# Table of band gaps for crystals of three elements

Elk calculations with revPBE+SOC supplied the band gaps of the 6 crystals of three elements tabulated below. The crystal structures had been relaxed with PBE before these calculations. The mean atomic mass is not a calculated result. It follows from the chemical formula.

| crystal | structure | mean atomic mass (u) | band gap (eV) |
|---|---|---|---|
| MnNi2Sn | Heusler | 72.76 | 0.0 |
| MnRh2Sn | Heusler | 94.87 | 0.0 |
| MnAg2Sn | Heusler | 97.35 | 0.0 |
| CsTlCl2 | P-3m1 | 102.05 | 3.6 |
| CsTlBr2 | P-3m1 | 124.27 | 3.2 |
| CsTlI2 | P-3m1 | 147.77 | 2.8 |

Down one group of the periodic table, with only one element changed, the band gap falls at each step: CsTlCl2 3.6 eV, CsTlBr2 3.2 eV, CsTlI2 2.8 eV. A higher mean atomic mass goes, on the whole, with a larger band gap. Against the trend, CsTlI2 combines a higher mean atomic mass than CsTlCl2 (147.77 u versus 102.05 u) with a smaller band gap (2.8 eV versus 3.6 eV).